**Net spin moment per atom, density of states near the Fermi level and mean nearest-neighbour distance calculated for films with (001) faces**

What follows is a table of 11 films with (001) faces. The net spin moment per atom, density of states near the Fermi level and mean nearest-neighbour distance given for each were calculated in the unnamed plane-wave code with PBEsol.

```
crystal       crystal structure                     film  net moment per atom (μB)  DOS within 0.2 eV of the Fermi level (states/eV per atom)  mean nearest-neighbour distance (Å)
CrCoSi2(001)               P2_1                   13.6 Å                     0.322                                                       0.68                               2.2991
MnFeCo2(001)                  –   8 Å, Mn at the surface                     2.295                                                       0.91                               2.3720
Fe(001)                     bcc                   12.7 Å                     2.317                                                       1.18                               2.4038
FeMoSi2(001)                  –   9 Å, Mo at the surface                     0.339                                                       0.93                               2.3511
HfVO4(001)               P2_1/c                   10.2 Å                     0.167                                                       0.39                               1.8786
SrVPbO4(001)                  –  13 Å, Pb at the surface                     0.111                                                       0.40                               2.1017
Al3Fe4(001)                   –  10 Å, Al at the surface                     1.106                                                       0.74                               2.4588
Fe2Ni(001)               I4/mmm                   22.2 Å                     1.839                                                       0.84                               2.4375
Co(001)                     fcc                   19.1 Å                     1.637                                                       1.13                               2.4307
CoRh(001)                  C2/m                    3.9 Å                     1.326                                                       1.45                               2.4530
CrB(001)                   Cmcm                   10.1 Å                     0.163                                                       0.73                               1.9360
```

Crystals with a larger mean nearest-neighbour distance tend to have a higher density of states near the Fermi level as well, though the rule is not without exceptions. The tendency does not hold for Al3Fe4(001) and Fe(001). Here the crystal with the larger mean nearest-neighbour distance, Al3Fe4(001) (2.4588 Å against 2.4038 Å), has the lower density of states near the Fermi level: 0.74 states/eV per atom against 1.18 states/eV per atom. Al3Fe4(001) and CoRh(001) have nearly the same mean nearest-neighbour distance, 2.4588 Å and 2.4530 Å, but clearly different density of states near the Fermi level: 0.74 states/eV per atom for Al3Fe4(001) and 1.45 states/eV per atom for CoRh(001).